# Results for crystals that contain silver: band gap, maximum zone-centre phonon frequency without LO shift, mean nearest-neighbour distance and minimum optical phonon frequency

The band gap, maximum zone-centre phonon frequency without LO shift, mean nearest-neighbour distance and minimum optical phonon frequency in the following table are calculated values. They were obtained with r2SCAN in the unnamed plane-wave code for 11 crystals that contain silver.

```json
[
  {"crystal": "MgHfTlAg (F-43m)", "band gap (eV)": 0.000, "max. phonon at Γ, no LO shift (cm⁻¹)": 206.27, "mean nearest-neighbour distance (Å)": 2.98, "min. optical phonon at Γ (cm⁻¹)": 88.75},
  {"crystal": "NaAg2 (cubic Laves)", "band gap (eV)": 0.000, "max. phonon at Γ, no LO shift (cm⁻¹)": 213.84, "mean nearest-neighbour distance (Å)": 2.96, "min. optical phonon at Γ (cm⁻¹)": 61.34},
  {"crystal": "TaAgPtRu (F-43m)", "band gap (eV)": 0.000, "max. phonon at Γ, no LO shift (cm⁻¹)": 201.54, "mean nearest-neighbour distance (Å)": 2.73, "min. optical phonon at Γ (cm⁻¹)": 130.51},
  {"crystal": "TlCd2AgSe4 (I-42m)", "band gap (eV)": 0.174, "max. phonon at Γ, no LO shift (cm⁻¹)": 186.14, "mean nearest-neighbour distance (Å)": 2.66, "min. optical phonon at Γ (cm⁻¹)": 32.79},
  {"crystal": "BaLiAgGeSe4 (I-4)", "band gap (eV)": 1.174, "max. phonon at Γ, no LO shift (cm⁻¹)": 312.62, "mean nearest-neighbour distance (Å)": 2.56, "min. optical phonon at Γ (cm⁻¹)": 37.27},
  {"crystal": "Al3CoAg (P3m1)", "band gap (eV)": 0.000, "max. phonon at Γ, no LO shift (cm⁻¹)": 375.99, "mean nearest-neighbour distance (Å)": 2.47, "min. optical phonon at Γ (cm⁻¹)": 147.85},
  {"crystal": "AgGaS2 (P3m1)", "band gap (eV)": 1.228, "max. phonon at Γ, no LO shift (cm⁻¹)": 367.21, "mean nearest-neighbour distance (Å)": 2.44, "min. optical phonon at Γ (cm⁻¹)": 47.17},
  {"crystal": "CrAgS2 (R3m)", "band gap (eV)": 1.249, "max. phonon at Γ, no LO shift (cm⁻¹)": 384.60, "mean nearest-neighbour distance (Å)": 2.41, "min. optical phonon at Γ (cm⁻¹)": 31.04},
  {"crystal": "Al2Ag2SeS3 (C2)", "band gap (eV)": 2.306, "max. phonon at Γ, no LO shift (cm⁻¹)": 437.51, "mean nearest-neighbour distance (Å)": 2.35, "min. optical phonon at Γ (cm⁻¹)": 29.91},
  {"crystal": "BeAg2SnS4 (I-4)", "band gap (eV)": 1.411, "max. phonon at Γ, no LO shift (cm⁻¹)": 504.42, "mean nearest-neighbour distance (Å)": 2.27, "min. optical phonon at Γ (cm⁻¹)": 36.05},
  {"crystal": "AlAgSiS4 (I-4)", "band gap (eV)": 3.355, "max. phonon at Γ, no LO shift (cm⁻¹)": 524.25, "mean nearest-neighbour distance (Å)": 2.21, "min. optical phonon at Γ (cm⁻¹)": 64.91}
]
```

Averaged over the 5 crystals that contain sulfur, the band gap comes to 1.910 eV. The other crystals average 0.225 eV. If you compare the mean nearest-neighbour distance and the band gap column, you will see that a larger mean nearest-neighbour distance mostly goes with a smaller band gap. One exception is TlCd2AgSe4, whose mean nearest-neighbour distance of 2.66 Å is larger than the 2.47 Å of Al3CoAg, whilst its band gap, 0.174 eV, is larger than 0.000 eV.